Using VASP with r2SCAN, we computed maximum gap near the Fermi level and distance to the site's neighbours for 11 aluminium-doped crystals. The values follow.

| crystal | crystal structure | defect | max. gap near the Fermi level (eV) | mean distance to neighbours (Å) |
|---|---|---|---|---|
| HfGe5N8 | I-4 | Al-doped, cell of 28 atoms | 2.2 | 1.9087 |
| NiMoO4 | P2/c | Al-doped, cell of 24 atoms | 1.2 | 1.9245 |
| Ga4GeO8 | C2/m | Al-doped, cell of 26 atoms | 3.1 | 1.9266 |
| Ga5In3N8 | P3m1 | Al-doped, cell of 48 atoms | 0.6 | 1.9311 |
| SnC | zinc blende | Al-doped, cell of 32 atoms | 1.2 | 2.0531 |
| MgGeP2 | I-42d | Al-doped, cell of 32 atoms | 1.8 | 2.3531 |
| Cd4Se3S | P-43m | Al-doped, cell of 32 atoms | 1.1 | 2.3945 |
| SiGe | P-3m1 | Al-doped, cell of 32 atoms | 0.4 | 2.4327 |
| SiGe3 | P-6m2 | Al-doped, cell of 32 atoms | 0.3 | 2.4373 |
| ZnGeAs2 | I-42d | Al-doped, cell of 32 atoms | 0.5 | 2.4734 |
| GaAgTe2 | I-42d | Al-doped, cell of 32 atoms | 0.8 | 2.6345 |

The largest maximum gap near the Fermi level belongs to Al-doped Ga4GeO8 (3.1 eV), the smallest to Al-doped SiGe3 (0.3 eV). A larger distance to the site's neighbours mostly goes with a smaller maximum gap near the Fermi level. This does not hold for Al-doped GaAgTe2 and Al-doped SiGe. Although Al-doped GaAgTe2 has the larger distance to the site's neighbours (2.6345 Å against 2.4327 Å), its maximum gap near the Fermi level of 0.8 eV is larger than the 0.4 eV of Al-doped SiGe. Al-doped HfGe5N8 and Al-doped Ga5In3N8 have nearly the same distance to the site's neighbours (1.9087 Å, 1.9311 Å) but clearly different maximum gaps near the Fermi level (2.2 eV, 0.6 eV).